**Computed maximum atomic spin moment, degree of spin polarisation near the Fermi level and density of states near the Fermi level of crystals that contain sulfur**

For 10 crystals that contain sulfur, the maximum atomic spin moment, degree of spin polarisation near the Fermi level and density of states near the Fermi level were computed at the PBEsol level with GPAW 26.7.0. The values are given in the table.

| crystal | max. spin moment of an atom (μB) | degree of spin polarisation (%) | DOS within 0.2 eV of the Fermi level (states/eV per atom) |
|---|---|---|---|
| Mn2TeS (P3m1) | 4.176 | 58.4 | 0.70 |
| Sr2MnS4 (I4/mmm) | 2.853 | 39.0 | 0.42 |
| TiCr2S4 (C2/m) | 2.495 | 27.3 | 0.52 |
| Ba2VCrS6 (P-3m1) | 2.038 | 53.1 | 0.38 |
| VMnCS (P3m1) | 2.000 | 17.8 | 0.69 |
| Fe4Te3S (Pmm2) | 1.993 | 17.2 | 0.73 |
| VSO (Pmn2_1) | 0.741 | 25.4 | 0.53 |
| BaVSO2 (Pmm2) | 0.715 | 74.9 | 0.41 |
| InCo3BiS2 (R-3m) | 0.296 | 29.8 | 0.49 |
| Li2Cr2CS (P4mm) | 0.223 | 1.6 | 0.74 |

Of the crystals listed, BaVSO2 had the highest degree of spin polarisation near the Fermi level (74.9 %) and Li2Cr2CS the lowest (1.6 %). Across the table, the density of states near the Fermi level mostly decreased where the degree of spin polarisation near the Fermi level increased. The comparison of Mn2TeS with TiCr2S4 ran counter to this: a degree of spin polarisation near the Fermi level of 58.4 % against 27.3 % came with a density of states near the Fermi level of 0.70 states/eV per atom against 0.52 states/eV per atom, so the density of states near the Fermi level of Mn2TeS was higher.